Results for crystals of space group Imm2: density, mean nearest-neighbour distance and density of states near the Fermi level

The following table gives calculated values of the density, mean nearest-neighbour distance and density of states near the Fermi level for 20 crystals of space group Imm2. All calculations were carried out with PBEsol in Quantum ESPRESSO 7.5.

```
crystal    density (g/cm³)  mean nearest-neighbour distance (Å)  DOS within 0.2 eV of the Fermi level (states/eV per atom)
Mg2Cu3O5               4.7                               1.9305                                                        0.8
AlIn2AsN2              5.8                               2.0734                                                        0.0
Ti3MoN2                6.1                               2.0087                                                        0.7
NiPtRuSi6              6.7                               2.3664                                                        0.2
ZrVN2                  6.8                               2.1278                                                        0.6
Zr2VCN2                6.8                               2.1687                                                        0.5
Ti2Mo2CN3              7.2                               2.1192                                                        0.4
NbVN2                  7.5                               2.1156                                                        0.2
TiMo3CN                8.4                               2.0353                                                        0.5
Zr3HfNbN5              8.9                               2.2355                                                        0.4
ZrHfTiN3               9.1                               2.1880                                                        0.4
TaNbCS                10.0                               2.3171                                                        0.2
Ag3Sn                 10.1                               2.8794                                                        0.3
TiTaN2                10.6                               2.1687                                                        0.6
TaNbN2                11.8                               2.2134                                                        0.1
HfTaNbC3              11.9                               2.2341                                                        0.3
Ta2AsP                12.0                               2.5351                                                        0.1
NiPtMo                14.4                               2.6204                                                        0.7
ScAu7Pt               17.7                               2.8038                                                        0.4
HfAu7Pt               19.0                               2.7910                                                        0.5
```

Crystals with a higher density tended to have a larger mean nearest-neighbour distance as well. An exception was found in TiTaN2 and NiPtRuSi6. Although the density was higher for TiTaN2 (10.6 g/cm³) than for NiPtRuSi6 (6.7 g/cm³), the mean nearest-neighbour distance of TiTaN2 was smaller: 2.1687 Å against 2.3664 Å. The tendency was likewise broken by Ta2AsP when set beside Ag3Sn. Its density was higher, 12.0 g/cm³ as opposed to 10.1 g/cm³ for Ag3Sn, while its mean nearest-neighbour distance was smaller, 2.5351 Å as opposed to 2.8794 Å. Although TaNbCS and Ag3Sn hardly differed in density (10.0 g/cm³ against 10.1 g/cm³), they differed clearly in mean nearest-neighbour distance, which was 2.3171 Å for TaNbCS and 2.8794 Å for Ag3Sn. Of all the crystals listed, Ag3Sn had the largest mean nearest-neighbour distance and Mg2Cu3O5 the smallest.